Listed below are 16 crystals of space group P4/mmm together with their formation energy and maximum atomic spin moment. All values were obtained from PBEsol calculations performed in the unnamed plane-wave code.

```
crystal     formation energy (eV/atom)  max. spin moment of an atom (μB)
Fe6CuPt                         0.0602                              2.48
Fe6AuPt                         0.0546                              2.66
Fe7Co4Ni3                       0.0318                              2.72
Ni5Pd2Pt                        0.0148                              0.78
VZn2Ge                         −0.0325                              0.53
Fe5Pd4Pt                       −0.0622                              2.94
TiIn2                          −0.0820                              0.37
Al2Fe6C                        −0.2231                              2.21
TiMnCo4Sn2                     −0.2569                              3.30
EuPb3                          −0.4643                              6.81
Ru2Ge3SnO9                     −0.7809                              0.89
Ru2SnPb3O9                     −1.1087                              0.96
PrBi2IO4                       −1.9471                              1.79
BaHfFe2O6                      −2.0271                              1.69
PrBi2ClO4                      −2.0296                              1.74
Sr2AlFeO6                      −2.4452                              2.27
```

Within the table, the maximum atomic spin moment is largest for EuPb3, at 6.81 μB, and smallest for TiIn2, at 0.37 μB. Within the present data, the maximum atomic spin moment gives little indication of the formation energy.